### Minimum optical phonon frequency and birefringence of crystals of space group P6_3/mmc

For 7 crystals of space group P6_3/mmc, the minimum optical phonon frequency and birefringence given below were obtained from PBEsol calculations carried out in the unnamed plane-wave code.

```
crystal	min. optical phonon at Γ (cm⁻¹)	birefringence, extraordinary less ordinary index
LiAlS2	-155	-0.3193
YAuO2	27	-0.1403
YAgO2	30	-0.0794
Al11InO17	36	0.0232
YCuO2	38	-0.1346
CaTe	55	0.2757
ScInO3	69	-0.0208
```

A higher minimum optical phonon frequency is, for most entries, accompanied by a higher birefringence. The trend does not hold for YCuO2 and YAgO2. Although the minimum optical phonon frequency of YCuO2, 38 cm⁻¹, is higher than that of YAgO2, 30 cm⁻¹, the birefringence of YCuO2 (-0.1346) is lower than that of YAgO2 (-0.0794). In the table, negative phonon frequencies stand for imaginary frequencies. Where they occur, the structure is not stable in the given form.